# Crystals that contain niobium: mean nearest-neighbour distance and formation energy

The table lists the mean nearest-neighbour distance and formation energy of 8 crystals that contain niobium, calculated with PBEsol in SIESTA.

```
crystal    structure  mean nearest-neighbour distance (Å)  formation energy (eV/atom)
HfTiNb2O8       Cmm2                                 2.02                      -3.098
NbWMo2       Heusler                                 2.75                      -0.109
TaNbP2           P-6                                 2.43                      -0.468
Ba2NbRuO6       Pmmm                                 2.15                      -2.704
NbMoAs4           Cm                                 2.59                      -0.402
TaNb2N3         Immm                                 2.17                      -1.358
NbMn2       P6_3/mmc                                 2.48                      -0.203
Sr2HfNbO6     P4/mmm                                 2.19                      -3.307
```

The highest formation energy in the table is found for NbWMo2 (-0.109 eV/atom), the lowest for Sr2HfNbO6 (-3.307 eV/atom). The formation energy and the mean nearest-neighbour distance largely increase together: the larger the mean nearest-neighbour distance, the higher the formation energy in most cases. Against this tendency, the formation energy of Sr2HfNbO6 (-3.307 eV/atom) is lower than that of Ba2NbRuO6 (-2.704 eV/atom), even though the mean nearest-neighbour distance of Sr2HfNbO6 (2.19 Å) is larger than that of Ba2NbRuO6 (2.15 Å). A similar mean nearest-neighbour distance does not imply a similar formation energy, as seen for TaNb2N3 (2.17 Å, -1.358 eV/atom) and Sr2HfNbO6 (2.19 Å, -3.307 eV/atom). A mean formation energy of -3.036 eV/atom is obtained for the 3 crystals that contain oxygen, compared with -0.508 eV/atom for the others.